**Calculated transverse speed of sound and mean nearest-neighbour distance for crystals of three elements**

We calculated the transverse speed of sound and mean nearest-neighbour distance of 12 crystals of three elements with HSE06, using the unnamed plane-wave code. The results are shown in the table below.

```
crystal	structure	transverse speed of sound (km/s)	mean nearest-neighbour distance (Å)
Cd5PbS6	C2/m	2.30	2.6836
CdPb3S4	Pm-3m	2.11	2.9284
HfV3Co4	Im-3m	3.37	2.5938
YScO3	Pmn2_1	3.27	2.1662
Ta4NiPt	I422	2.63	2.6193
Ta2Al3Co	R-3m	3.42	2.5851
NiIrSi2	Pmc2_1	3.21	2.3195
BaSrO2	P-3m1	2.54	2.6424
CaSiF6	Fm-3m	3.39	1.7597
MgAs2O6	C2/m	3.09	1.7101
Mg3Te2Se	Immm	2.78	2.8277
Al3Rh2Ru	P4/mmm	3.96	2.5479
```

Of all the crystals in the table, Al3Rh2Ru has the highest transverse speed of sound, at 3.96 km/s, and CdPb3S4 has the lowest transverse speed of sound, at 2.11 km/s. There is a tendency in the table: where the transverse speed of sound is higher, the mean nearest-neighbour distance is usually smaller. It is a tendency, not a strict law, so some crystals may not follow it. We can see an exception when we compare Ta2Al3Co with MgAs2O6. Ta2Al3Co has the higher transverse speed of sound (3.42 km/s against 3.09 km/s), and yet its mean nearest-neighbour distance of 2.5851 Å is larger than the 1.7101 Å of MgAs2O6.